Calculated effective hole mass and minimum direct gap of crystals that contain scandium

Listed below are 10 crystals that contain scandium together with their effective hole mass and minimum direct gap. These values were obtained from optB88-vdW calculations in SIESTA. The geometries were taken from an earlier relaxation with PBE.

```
crystal             hole mass (mₑ)  minimum direct gap (eV)
ScGa2BN4 (Pm)                0.462                      2.3
Sc4InN5 (C2/m)               0.511                      1.4
Sc4In3N7 (C2/m)              0.466                      1.7
ScAlGa2N4 (R3m)              0.683                      2.0
Y2ScInN4 (Cm)                0.550                      1.4
YScGa2N4 (R3m)               0.490                      1.1
La2ScAlO6 (P4/mmm)           0.781                      3.0
ScIn5N6 (Pmm2)               0.184                      0.3
Rb2ScAgBr6 (Fm-3m)           0.682                      2.9
LuScO3 (P-3m1)               0.885                      3.9
```

The largest effective hole mass in the table belongs to LuScO3 (0.885 mₑ). The smallest belongs to ScIn5N6 (0.184 mₑ). A tendency is apparent: where the effective hole mass is larger, the minimum direct gap is usually larger as well. The tendency is not followed by Y2ScInN4 and ScGa2BN4. Here Y2ScInN4 has the larger effective hole mass, 0.550 mₑ compared with 0.462 mₑ, while its minimum direct gap of 1.4 eV is smaller than the value of 2.3 eV for ScGa2BN4.